**Worked example: the band gap and minimum optical phonon frequency of crystals of space group R-3**

Here we look at 7 crystals of space group R-3. Their band gap and minimum optical phonon frequency, as listed below, are results of calculations with r2SCAN, performed in VASP. The mean atomic mass given in the table is not a result of the calculations. It follows directly from the chemical formula.

```json
[
  {"crystal": "HfWH2O6", "band gap (eV)": 2.50, "min. optical phonon at Γ (cm⁻¹)": -1528.09, "mean atomic mass (u)": 46.0},
  {"crystal": "HfTeH2O6", "band gap (eV)": 3.61, "min. optical phonon at Γ (cm⁻¹)": -1429.85, "mean atomic mass (u)": 40.4},
  {"crystal": "Te", "band gap (eV)": 0.83, "min. optical phonon at Γ (cm⁻¹)": 60.77, "mean atomic mass (u)": 127.6},
  {"crystal": "CsAlC2O6", "band gap (eV)": 5.23, "min. optical phonon at Γ (cm⁻¹)": 72.82, "mean atomic mass (u)": 28.0},
  {"crystal": "RbAlC2O6", "band gap (eV)": 5.34, "min. optical phonon at Γ (cm⁻¹)": 92.12, "mean atomic mass (u)": 23.2},
  {"crystal": "KAlC2O6", "band gap (eV)": 5.37, "min. optical phonon at Γ (cm⁻¹)": 131.22, "mean atomic mass (u)": 18.6},
  {"crystal": "MgTiO3", "band gap (eV)": 4.03, "min. optical phonon at Γ (cm⁻¹)": 227.08, "mean atomic mass (u)": 24.0}
]
```

Of the crystals in the table, MgTiO3 has the highest minimum optical phonon frequency, 227.08 cm⁻¹, and HfWH2O6 has the lowest, -1528.09 cm⁻¹. The table suggests an inverse connection between mean atomic mass and minimum optical phonon frequency. Crystals with a higher mean atomic mass usually show a lower minimum optical phonon frequency. Not every crystal fits this picture. For Te the mean atomic mass is 127.6 u, which is higher than the 46.0 u of HfWH2O6, but for HfWH2O6 the minimum optical phonon frequency is -1528.09 cm⁻¹, and that of Te, 60.77 cm⁻¹, is higher. The series KAlC2O6 131.22 cm⁻¹, RbAlC2O6 92.12 cm⁻¹, CsAlC2O6 72.82 cm⁻¹ is instructive. Only one element changes, moving down a group of the periodic table, and the minimum optical phonon frequency falls at every step. The table lists phonon frequencies, and by convention an imaginary frequency is written as a negative number. When one appears, we conclude that the structure, in this form, is not stable.